## Density of states near the Fermi level, formation energy and volume per atom: results for crystals that contain aluminium

This table holds density of states near the Fermi level, formation energy and volume per atom for 6 crystals that contain aluminium. The calculations used PBEsol as implemented in the unnamed code.

```
crystal	structure	DOS within 0.2 eV of the Fermi level (states/eV per atom)	formation energy (eV/atom)	volume per atom (Å³)
AlIn4Sb2N3	Cm	0.25	-0.09	19.603
AlAg5	P-62m	0.28	-0.07	16.347
TiTaAl6	C2/m	0.31	-0.37	15.569
HfTaAl4	F-43m	0.45	-0.31	16.147
NbAl	P-3m1	0.70	-0.01	16.975
TiAlCoPt	P4mm	0.86	-0.71	13.565
```

AlIn4Sb2N3 has the largest volume per atom, at 19.603 Å³. TiAlCoPt has the smallest volume per atom, at 13.565 Å³. The formation energy and the volume per atom mostly go together: a higher formation energy usually means a larger volume per atom. The trend fails for AlAg5 and AlIn4Sb2N3. AlAg5 has the higher formation energy of the two, -0.07 eV/atom against -0.09 eV/atom. Still, its volume per atom is smaller, at 16.347 Å³ against 19.603 Å³.